# Calculated estimated Vickers hardness and volume per atom of crystals that contain arsenic

For 11 crystals that contain arsenic, the estimated Vickers hardness and volume per atom given below were calculated with r2SCAN using VASP 6.6.1. Mean atomic mass is fixed by the formula and needs no calculation.

```
crystal             estimated Vickers hardness (GPa)  volume per atom (Å³)  mean atomic mass (u)
In3SbAs2 (I-4m2)                                3.83                 30.68                102.68
In4AsP3 (P-43m)                                 5.01                 26.39                 78.39
Al3GaSb2As2 (Cmm2)                              5.79                 26.00                 68.00
GaInAs2 (P-4m2)                                 5.53                 25.54                 83.60
Al3SbAs2 (I-4m2)                                6.05                 24.97                 58.76
Ga4SbAs3 (P6_3mc)                               6.46                 24.23                 78.18
Ga2InAs2P (Imm2)                                6.45                 23.63                 72.51
GaAlAs2 (P3m1)                                  6.87                 22.82                 61.64
AlAs (Pa-3)                                     7.54                 21.14                 50.95
Al4AsP3 (I-42m)                                 7.61                 21.05                 34.47
InBAs2 (P-4m2)                                  7.39                 20.34                 68.87
```

- A higher estimated Vickers hardness tends to go with a smaller volume per atom.
- Al3GaSb2As2 departs from this: its estimated Vickers hardness is higher than that of GaInAs2 (5.79 GPa against 5.53 GPa), yet its volume per atom is larger (26.00 Å³ against 25.54 Å³).
- The highest estimated Vickers hardness, 7.61 GPa, belongs to Al4AsP3, the lowest, 3.83 GPa, to In3SbAs2.
- For the 4 crystals that contain antimony, the mean estimated Vickers hardness is 5.53 GPa, against 6.63 GPa for the others.